Crystals that contain magnesium: mean nearest-neighbour distance, effective hole mass and longitudinal speed of sound

This file holds mean nearest-neighbour distance, effective hole mass and longitudinal speed of sound for 9 crystals that contain magnesium. The values come from r2SCAN calculations run in the unnamed plane-wave code.

| crystal | structure | mean nearest-neighbour distance (Å) | hole mass (mₑ) | longitudinal speed of sound (km/s) |
|---|---|---|---|---|
| NaMgBi | P4/nmm | 3.057 | 0.3 | 3.1 |
| MgHg4S5 | I-4m2 | 2.532 | 0.2 | 3.5 |
| Mg2CdHg3O6 | C2/m | 2.027 | 1.6 | 4.0 |
| MgCd3Se2S2 | P3m1 | 2.550 | 0.4 | 4.1 |
| MgCd3Se2S2 | Cmm2 | 2.527 | 0.4 | 4.1 |
| CaMg2Hg3O6 | C2/m | 2.029 | 1.3 | 4.1 |
| MgZnSi2Sb2As2 | C2 | 2.480 | 0.2 | 4.8 |
| MgNb2O6 | C2/m | 1.872 | 2.4 | 6.3 |
| MgSiN2 | I-42d | 1.836 | 1.5 | 10.2 |

- In most cases, the longitudinal speed of sound is lower where the mean nearest-neighbour distance is larger. This is a tendency, not a rule.
- The trend does not hold for MgCd3Se2S2 (P3m1) and Mg2CdHg3O6. Mean nearest-neighbour distance: 2.550 Å for MgCd3Se2S2 (P3m1), 2.027 Å for Mg2CdHg3O6. Longitudinal speed of sound: 4.1 km/s for MgCd3Se2S2 (P3m1), 4.0 km/s for Mg2CdHg3O6. So MgCd3Se2S2 (P3m1) has the larger mean nearest-neighbour distance, but its longitudinal speed of sound is higher.
- The longitudinal speed of sound is highest for MgSiN2 and lowest for NaMgBi. The values are 10.2 km/s and 3.1 km/s.